Young's modulus, elastic constant C11, elastic constant C13 and elastic constant C44 of crystals that contain zinc

The table lists the Young's modulus, elastic constant C11, elastic constant C13 and elastic constant C44 of 9 crystals that contain zinc. All values were calculated with PBE in the unnamed plane-wave code.

| crystal | structure | Young's modulus (GPa) | C11 (GPa) | C13 (GPa) | C44 (GPa) |
|---|---|---|---|---|---|
| Na2Zn | I4/mcm | 18.62 | 21 | 7.2 | 8.74 |
| ZnCd3Te2Se2 | P3m1 | 36.79 | 56 | 27.4 | 12.29 |
| Zn2Hg2SeS3 | P3m1 | 53.91 | 76 | 36.8 | 18.33 |
| ZnHgO2 | P3m1 | 56.93 | 111 | 82.1 | 13.82 |
| CdZnS2 | P3m1 | 60.22 | 87 | 38.8 | 19.55 |
| Ti2ZnGeO6 | R3 | 87.38 | 236 | 91.3 | 19.31 |
| ZnCdGeSnO6 | R3 | 104.83 | 256 | 41.4 | 22.21 |
| ScZn4InO7 | P6_3/mmc | 128.24 | 211 | 81.8 | 42.80 |
| Zn2GeSnO6 | R3 | 213.89 | 322 | 109.3 | 73.95 |

- The Young's modulus and the elastic constant C44 tend to rise together. There may be exceptions.
- The tendency does not hold for ZnHgO2 and Zn2Hg2SeS3. The Young's modulus of ZnHgO2 is 56.93 GPa, that of Zn2Hg2SeS3 is 53.91 GPa. The elastic constant C44 of ZnHgO2 is 13.82 GPa, that of Zn2Hg2SeS3 is 18.33 GPa, so it is lower for ZnHgO2.
- Take the 3 crystals that contain germanium. Their Young's moduli average 135.37 GPa. The remaining crystals average 59.12 GPa.
- The highest Young's modulus in the table belongs to Zn2GeSnO6, at 213.89 GPa. The lowest belongs to Na2Zn, at 18.62 GPa.